**Point defects in crystals that contain molybdenum: substitution energy and density of states near the Fermi level**

The data set covers 21 point defects in crystals that contain molybdenum. For each crystal it gives substitution energy and density of states near the Fermi level, calculated with PBE+D3(BJ) using VASP 6.6.1.

\begin{tabular}{lrrrr}
\hline
crystal & crystal structure & defect & substitution energy (eV) & DOS within 0.4 eV of the Fermi level (states/eV per atom) \\
\hline
WMoTe4 & P2\_1/m & Se-doped, cell of 24 atoms & -0.579 & 0.33 \\
TaWMo2Se8 & P3m1 & Br-doped, cell of 36 atoms & -0.471 & 0.16 \\
TaMoTe2S2 & P-6m2 & Nb-doped, cell of 24 atoms & -0.372 & 0.53 \\
VMo3S8 & Imm2 & W-doped, cell of 24 atoms & 0.150 & 0.24 \\
NbMoSe4 & P-6m2 & W-doped, cell of 24 atoms & 0.355 & 0.40 \\
ReMoS4 & C2/m & P-doped, cell of 24 atoms & 0.356 & 0.36 \\
W3MoTe8 & Pm & As-doped, cell of 24 atoms & 0.382 & 0.31 \\
MoSnSe2S2 & P3m1 & Sb-doped, cell of 24 atoms & 0.425 & 0.23 \\
VMoS4 & P-6m2 & Cl-doped, cell of 24 atoms & 0.622 & 0.41 \\
NbMo3Se4S4 & P3m1 & I-doped, cell of 36 atoms & 0.835 & 0.27 \\
TaMo3Te2S6 & P-6m2 & Bi-doped, cell of 36 atoms & 0.849 & 0.28 \\
TiMoTe2S2 & P-6m2 & Sb-doped, cell of 24 atoms & 0.885 & 0.61 \\
VW2MoS8 & Pmm2 & Re-doped, cell of 24 atoms & 0.995 & 0.24 \\
MoSnS4 & Pmmn & As-doped, cell of 24 atoms & 1.176 & 0.37 \\
TiMoSe2S2 & P-6m2 & N-doped, cell of 24 atoms & 1.426 & 0.25 \\
WMoS2O2 & P-6m2 & N-doped, cell of 24 atoms & 1.459 & 0.20 \\
NbMoSe2S2 & P-6m2 & As-doped, cell of 24 atoms & 1.487 & 0.43 \\
VMoSe2S2 & P3m1 & Sb-doped, cell of 24 atoms & 1.753 & 0.47 \\
NbMo3SeS7 & P3m1 & P-doped, cell of 36 atoms & 2.170 & 0.21 \\
TaMoS4 & Pmmn & As-doped, cell of 24 atoms & 2.360 & 0.50 \\
NbW2MoS8 & P-6m2 & Fe-doped, cell of 36 atoms & 2.729 & 0.32 \\
\hline
\end{tabular}

In this table, substitution energy and density of states near the Fermi level show no clear relation. N-doped WMoS2O2 and As-doped NbMoSe2S2 are close in substitution energy (1.459 eV and 1.487 eV). They are far apart in density of states near the Fermi level (0.20 states/eV per atom and 0.43 states/eV per atom). The mean density of states near the Fermi level is 0.26 states/eV per atom for the 6 crystals that contain tungsten. For the remaining crystals it is 0.37 states/eV per atom. The density of states near the Fermi level ranges from 0.16 states/eV per atom for Br-doped TaWMo2Se8 to 0.61 states/eV per atom for Sb-doped TiMoTe2S2. The defects carry no charge. Atoms added or removed are taken from or given to the pure elements.